**Shear modulus, Fermi velocity and density of states near the Fermi level across crystals that contain tin**

For 6 crystals that contain tin I calculated the shear modulus, Fermi velocity and density of states near the Fermi level with vdW-DF-cx, using SIESTA, and collected the results below.

```
crystal	structure	shear modulus (GPa)	mean Fermi velocity (×10⁵ m/s)	DOS within 0.2 eV of the Fermi level (states/eV per atom)
SnTe2	R-3m	9	5.4	0.7
GeSnPb2	P-4m2	15	6.4	0.2
LiMgAuSn	F-43m	18	8.4	0.2
Ni2AgSn	Heusler	36	5.9	0.6
LiMgPdSn	F-43m	38	9.8	0.3
LiMgPtSn	F-43m	42	9.7	0.3
```

Crystals with a higher Fermi velocity mostly have a higher shear modulus as well, though not in every case. GeSnPb2 and Ni2AgSn go against this. GeSnPb2 has the higher Fermi velocity of the two (6.4 ×10⁵ m/s against 5.9 ×10⁵ m/s), yet its shear modulus is lower: 15 GPa against 36 GPa. Of all the crystals here, SnTe2 has the lowest shear modulus, 9 GPa, and LiMgPtSn the highest, 42 GPa.